The following table gives the lattice parameter a, elastic constant C11 and shear modulus for 6 crystals with the rock-salt structure that contain carbon. Every entry is the result of a PBE calculation performed with CP2K.

| crystal | a (Å) | C11 (GPa) | shear modulus (GPa) |
|---|---|---|---|
| InC | 4.85 | 208.85 | 57 |
| ScC | 4.68 | 302.42 | 74 |
| TaC | 4.46 | 733.14 | 224 |
| GeC | 4.42 | 245.63 | 94 |
| WC | 4.37 | 766.96 | 178 |
| SiC | 4.05 | 384.37 | 201 |

- The lattice parameter a ranges from 4.05 Å for SiC to 4.85 Å for InC.
- By and large, lattice parameter a and shear modulus run against each other in this table.
- A counterexample: TaC (lattice parameter a 4.46 Å, shear modulus 224 GPa) and WC (lattice parameter a 4.37 Å, shear modulus 178 GPa). The lattice parameter a of TaC is larger, yet its shear modulus is higher.